Crystals that contain indium: volume per atom, Poisson's ratio, Young's modulus and transverse speed of sound

Calculation setup: PET-OMAD-S+D3(BJ), code UPET 0.3.1. The table gives volume per atom, Poisson's ratio, Young's modulus and transverse speed of sound for 7 crystals that contain indium.

<table>
<tr><th>crystal</th><th>volume per atom (Å³)</th><th>Poisson's ratio</th><th>Young's modulus (GPa)</th><th>transverse speed of sound (km/s)</th></tr>
<tr><td>Ga2In3AsP4 (Imm2)</td><td>23.0</td><td>0.302</td><td>85.28</td><td>2.580</td></tr>
<tr><td>In2AsP (P3m1)</td><td>26.0</td><td>0.316</td><td>70.95</td><td>2.243</td></tr>
<tr><td>GaInSb2 (Ima2)</td><td>30.4</td><td>0.299</td><td>60.02</td><td>1.987</td></tr>
<tr><td>Al3Ga2In5As10 (Pm)</td><td>24.7</td><td>0.304</td><td>75.13</td><td>2.354</td></tr>
<tr><td>AlGaInP3 (Imm2)</td><td>21.3</td><td>0.303</td><td>94.84</td><td>3.033</td></tr>
<tr><td>ZnIn2Se4 (Ama2)</td><td>25.2</td><td>0.287</td><td>51.41</td><td>1.863</td></tr>
<tr><td>GaInAs2 (Pmn2_1)</td><td>24.6</td><td>0.299</td><td>75.74</td><td>2.271</td></tr>
</table>

The volume per atom of GaInSb2 is the largest in the set (30.4 Å³), and that of AlGaInP3 is the smallest (21.3 Å³). Volume per atom and Young's modulus run against each other here: a larger volume per atom mostly comes with a lower Young's modulus. Compare In2AsP with ZnIn2Se4: volume per atom 26.0 Å³ against 25.2 Å³, so In2AsP has the larger volume per atom. Its Young's modulus, 70.95 GPa, is still higher than the 51.41 GPa of ZnIn2Se4. 3 of the crystals contain phosphorus. Their mean volume per atom is 23.4 Å³, compared with 26.2 Å³ for the rest.

Calculations of this kind don't show whether all of these crystals can be made. Some of them exist only on paper.